The lattice parameter a and formation energy of crystals of space group I-4m2 that contain carbon

The following table gathers calculated lattice parameter a and formation energy for 10 crystals of space group I-4m2 that contain carbon. The calculations were performed in the unnamed code at the PBEsol level. The mean atomic mass depends only on the formula and is therefore not a calculated quantity.

```json
[
  {"crystal": "SiC", "a (Å)": 2.9522, "formation energy (eV/atom)": 0.39, "mean atomic mass (u)": 20},
  {"crystal": "TiSi4C5", "a (Å)": 3.1163, "formation energy (eV/atom)": -0.17, "mean atomic mass (u)": 22},
  {"crystal": "NbSi4C5", "a (Å)": 3.1198, "formation energy (eV/atom)": -0.04, "mean atomic mass (u)": 27},
  {"crystal": "HfSi4C5", "a (Å)": 3.1608, "formation energy (eV/atom)": -0.12, "mean atomic mass (u)": 35},
  {"crystal": "GeC", "a (Å)": 3.2024, "formation energy (eV/atom)": 0.87, "mean atomic mass (u)": 42},
  {"crystal": "SnC", "a (Å)": 3.4863, "formation energy (eV/atom)": 1.24, "mean atomic mass (u)": 65},
  {"crystal": "Si2Ge2SnC", "a (Å)": 3.6710, "formation energy (eV/atom)": 0.40, "mean atomic mass (u)": 55},
  {"crystal": "NbVC", "a (Å)": 4.2351, "formation energy (eV/atom)": -0.36, "mean atomic mass (u)": 52},
  {"crystal": "Zr2Mo2CN", "a (Å)": 4.4376, "formation energy (eV/atom)": -0.55, "mean atomic mass (u)": 67},
  {"crystal": "Hf4CN2", "a (Å)": 4.5215, "formation energy (eV/atom)": -1.37, "mean atomic mass (u)": 108}
]
```

At 4.5215 Å, the lattice parameter a of Hf4CN2 is the largest in the table, whereas that of SiC, at 2.9522 Å, is the smallest. On the whole, crystals with a larger lattice parameter a also have a higher mean atomic mass, though the tendency is not without exceptions. The tendency does not hold for NbVC and SnC. Although the lattice parameter a of NbVC is larger (4.2351 Å as against 3.4863 Å), its mean atomic mass of 52 u is lower than the 65 u of SnC. If one separates the 5 crystals that contain silicon from the others, the mean lattice parameter a is 3.2040 Å in the first group and 3.9766 Å in the second.